Below are calculated elastic constant C44 and shear modulus for 6 crystals of space group Fm-3m that contain silver. Method: PBE, program: GPAW.

```
crystal     C44 (GPa)  shear modulus (GPa)
TiTl2AgF6        0.94                 2.73
Cs2GaAgF6       15.78                 9.85
Li3Ag           20.32                 7.82
Cs2InAgBr6       8.42                 3.94
Cs2AgSbBr6       7.07                 7.58
Cs2AlAgBr6      10.06                 6.01
```

The elastic constant C44 runs from 0.94 GPa for TiTl2AgF6 up to 20.32 GPa for Li3Ag. There is a rough trend. A higher shear modulus usually comes with a higher elastic constant C44. This does not hold for Cs2GaAgF6 and Li3Ag, though: the shear modulus of Cs2GaAgF6 is higher (9.85 GPa compared with 7.82 GPa), yet its elastic constant C44 is lower than that of Li3Ag (15.78 GPa compared with 20.32 GPa).

These results don't show whether each crystal can be made. Some have only been described on paper.